## Results for crystals of two elements: Fermi velocity and density of states near the Fermi level

This table contains Fermi velocity and density of states near the Fermi level of 13 crystals of two elements. The values come from LDA calculations run in GPAW. The geometries were taken from a previous relaxation with PBEsol. The mean atomic mass is not a calculated result. It follows from the chemical formula.

| crystal | structure | mean Fermi velocity (×10⁵ m/s) | DOS within 0.2 eV of the Fermi level (states/eV per atom) | mean atomic mass (u) |
|---|---|---|---|---|
| InBi | P4/nmm | 6.5 | 0.3 | 161.90 |
| IrSn2 | fluorite | 7.5 | 0.4 | 143.21 |
| Ta2Ni | antifluorite | 3.4 | 1.2 | 140.20 |
| Cd3Au | Cu3Au type | 12.3 | 0.3 | 133.55 |
| CuPt | WC type | 7.7 | 0.4 | 129.31 |
| PbS | P4_2/mmc | 3.7 | 0.7 | 119.63 |
| CdPd | P4/mmm | 11.0 | 0.2 | 109.41 |
| Zr2Zn | I4/mmm | 3.3 | 1.1 | 82.61 |
| NiRu | P4/mmm | 3.7 | 1.4 | 79.88 |
| MgPd | P4/mmm | 9.3 | 0.3 | 65.36 |
| YAl | CsCl type | 5.4 | 0.4 | 57.94 |
| V2Ni | antifluorite | 2.4 | 1.8 | 53.53 |
| AlNi3 | Cu3Au type | 2.1 | 1.1 | 50.77 |

Where the Fermi velocity is higher, the density of states near the Fermi level is usually lower. Compared with Zr2Zn, NiRu has a higher Fermi velocity (3.7 ×10⁵ m/s against 3.3 ×10⁵ m/s) but a higher density of states near the Fermi level (1.4 states/eV per atom against 1.1 states/eV per atom), contrary to the tendency. The highest density of states near the Fermi level in the table belongs to V2Ni (1.8 states/eV per atom), the lowest to CdPd (0.2 states/eV per atom). Mean density of states near the Fermi level: 1.4 states/eV per atom for the 4 crystals that contain nickel, 0.5 states/eV per atom for the remaining ones.